# Calculation record: lattice parameter b and density of crystals of space group P1

For 14 crystals of space group P1, the lattice parameter b and density were calculated with PBE+D3(BJ), using the unnamed plane-wave code, and are listed below.

```
crystal         b (Å)  density (g/cm³)
Si2Se3S        5.7518             3.41
PtSeS          6.0412             9.08
Nb3W5Se8S8     6.5407             7.54
Nb5W3Se8S8     6.6142             6.74
WTeS           6.6316             8.86
Nb3WSe4S4      6.6459             6.35
TeSe5          6.6599             5.63
GaIn2Se3       6.8368             5.37
Nb2Br3Cl5      6.8790             3.81
TaNbBr5Cl3     7.0066             4.73
Sb4Te3SeS2     8.1902             5.95
Sb8Te6Se5S     8.2636             6.23
Te7Se5         8.3638             6.18
Bi6Sb2Te10SeS  8.5979             7.40
```

The density and the lattice parameter b appear unrelated in these data. In the table, the density of PtSeS (9.08 g/cm³) is the highest, and that of Si2Se3S (3.41 g/cm³) the lowest.